## Data: outward shift of the neighbours and maximum shift of a host atom of point defects in crystals that contain niobium

For each of 10 point defects in crystals that contain niobium, the table gives outward shift of the neighbours and maximum shift of a host atom. These are LDA results obtained with Quantum ESPRESSO.

```
crystal	crystal structure	defect	mean outward shift of neighbours (Å)	max. shift of a host atom (Å)
Hf3Nb2Ga3	P6_3/mcm	Nb vacancy, cell of 31 atoms	-0.1	0.069
Nb5Ge3	I4/mcm	Ge vacancy (10-fold site), cell of 31 atoms	0.0	0.069
BaNbO3	P6_3/mmc	Ba vacancy (site 1 of 2), cell of 29 atoms	0.0	0.160
NbBO4	I4_1/amd	B vacancy, cell of 35 atoms	0.1	0.068
HfTaNb2N4	Pmm2	Hf vacancy, cell of 31 atoms	0.1	0.080
NaLiNb2O6	R3	Li vacancy, cell of 39 atoms	0.1	0.149
NbAlPb2O6	P4/mmm	Al vacancy, cell of 39 atoms	0.1	0.283
NbWO4	Cmmm	W vacancy, cell of 23 atoms	0.1	0.260
ZrNbO4	P-4m2	Nb vacancy, cell of 23 atoms	0.3	0.395
NbSe2	–	Se vacancy, sheet, cell of 35 atoms	0.3	0.565
```

Maximum shift of a host atom: maximum 0.565 Å (the Se vacancy in NbSe2), minimum 0.068 Å (the B vacancy in NbBO4). Crystals with a larger outward shift of the neighbours mostly have a larger maximum shift of a host atom as well. Against the tendency: outward shift of the neighbours 0.1 Å for the B vacancy in NbBO4 and 0.0 Å for the Ba vacancy in BaNbO3, maximum shift of a host atom 0.068 Å and 0.160 Å. The maximum shift of a host atom of the B vacancy in NbBO4 is thus smaller despite its larger outward shift of the neighbours.